## Calculated electron affinity, minimum direct gap and ionisation energy for films that contain copper

Here are 11 films that contain copper. The electron affinity, minimum direct gap and ionisation energy in each row come from PBE calculations run in SIESTA 5.4.2. All structures were first relaxed with PBEsol. The calculations here then started from them.

| crystal | crystal structure | film | electron affinity (eV) | minimum direct gap (eV) | ionisation energy (eV) |
|---|---|---|---|---|---|
| Li3Cu2Br5(001) | – | 14 Å, Cu at the surface | 3.594 | 2.12 | 4.793 |
| CuAgI2(11-20) | P3m1 | 8.6 Å | 3.045 | 1.97 | 5.011 |
| LuCuS2(11-20) | P3m1 | 5.7 Å | 3.240 | 1.49 | 4.488 |
| CuH(10-10) | wurtzite | 9.8 Å | 3.803 | 1.24 | 4.382 |
| Li2AlCuAs2(11-20) | R3m | 8.3 Å | 3.239 | 1.00 | 3.778 |
| CuAsS(010) | Pnma | 5.6 Å | 3.863 | 0.96 | 4.822 |
| CdCu2GeSe4(100) | I-42m | 11.5 Å | 4.706 | 0.80 | 5.438 |
| AlIn2Cu3O6(010) | C2/m | 14.2 Å | 3.658 | 0.43 | 4.066 |
| AlCuTe2(11-20) | P3m1 | 6.4 Å | 4.810 | 0.37 | 5.037 |
| InCu3O2(0001) | R-3m | 13.1 Å | 3.924 | 0.31 | 4.237 |
| Cu2SnS3(010) | Cc | 17.1 Å | 4.793 | 0.15 | 4.944 |

Crystals with a larger electron affinity mostly have a smaller minimum direct gap. Compare Li3Cu2Br5(001) and Li2AlCuAs2(11-20). The electron affinity of Li3Cu2Br5(001) is larger, 3.594 eV against 3.239 eV, but its minimum direct gap is larger: 2.12 eV against 1.00 eV.